Crystals that contain phosphorus: maximum zone-centre phonon frequency without LO shift, minimum optical phonon frequency and mean nearest-neighbour distance

Maximum zone-centre phonon frequency without LO shift, minimum optical phonon frequency and mean nearest-neighbour distance of 13 crystals that contain phosphorus, from PET-OMAD-S calculations in UPET 0.3.1. The mean atomic mass is not calculated but taken from the formula.

```
crystal     structure  max. phonon at Γ, no LO shift (cm⁻¹)  mean atomic mass (u)  min. optical phonon at Γ (cm⁻¹)  mean nearest-neighbour distance (Å)
NbVPC             R3m                                658.76                 46.71                            207.8                                 2.19
Al3PN2           Imm2                                650.65                 23.32                            203.0                                 1.98
Al5AsP4           I-4                                427.23                 33.37                            128.4                                 2.38
AlWPC            P3m1                                583.33                 63.45                            123.1                                 2.11
Ta2NbMoP4        Pmm2                                409.20                 84.33                            110.8                                 2.49
BiPO4        I4_1/amd                                987.96                 50.66                             81.6                                 1.70
AlSbPN            R3m                                646.48                 48.43                             74.1                                 2.10
In2PN             R3m                                487.49                 68.66                             63.0                                 2.27
Al2InBiP2          Cm                                428.20                 73.29                             52.4                                 2.45
AlGa3InP5         R3m                                439.18                 50.58                             44.7                                 2.37
In4SbAs2P          Cm                                298.68                 95.23                             37.0                                 2.62
Al2In6AsP7       P3m1                                422.98                 64.66                             27.4                                 2.48
InSbAsP          Pmm2                                179.57                 85.62                           -128.7                                 2.73
```

Mean nearest-neighbour distance is largest for InSbAsP (2.73 Å) and smallest for BiPO4 (1.70 Å). Mean nearest-neighbour distance tends to fall as maximum zone-centre phonon frequency without LO shift rises in this table. Against the trend, NbVPC has a higher maximum zone-centre phonon frequency without LO shift than AlSbPN, 658.76 cm⁻¹ against 646.48 cm⁻¹, while its mean nearest-neighbour distance of 2.19 Å is larger than the 2.10 Å of AlSbPN. In this table, a negative phonon frequency stands for an imaginary one, which shows that the structure is unstable as given.